Crystals that contain aluminium: calculated density, volume per atom and Fermi velocity

The density, volume per atom and Fermi velocity shown in the table for 6 crystals that contain aluminium are not measured but computed, using vdW-DF3-opt2 as implemented in Quantum ESPRESSO.

| crystal | structure | density (g/cm³) | volume per atom (Å³) | mean Fermi velocity (×10⁵ m/s) |
|---|---|---|---|---|
| TaAl3 | I4/mmm | 6.842 | 15.890 | 3.227 |
| TiAlPt2 | P4/mmm | 13.004 | 14.846 | 3.514 |
| AlPt3 | Cu3Au type | 17.126 | 14.841 | 3.877 |
| AlPd | CsCl type | 7.742 | 14.306 | 10.011 |
| AlRu | CsCl type | 7.966 | 13.346 | 5.548 |
| AlNi | CsCl type | 5.996 | 11.863 | 7.176 |

The two ends of the table in Fermi velocity are AlPd, with 10.011 ×10⁵ m/s, and TaAl3, with 3.227 ×10⁵ m/s, the former having the highest Fermi velocity and the latter the lowest Fermi velocity. A general trend links the two properties, in that a higher Fermi velocity usually comes with a smaller volume per atom. AlPd and AlRu run against this tendency. AlPd has the higher Fermi velocity (10.011 ×10⁵ m/s against 5.548 ×10⁵ m/s), while its volume per atom of 14.306 Å³ is larger than the 13.346 Å³ of AlRu.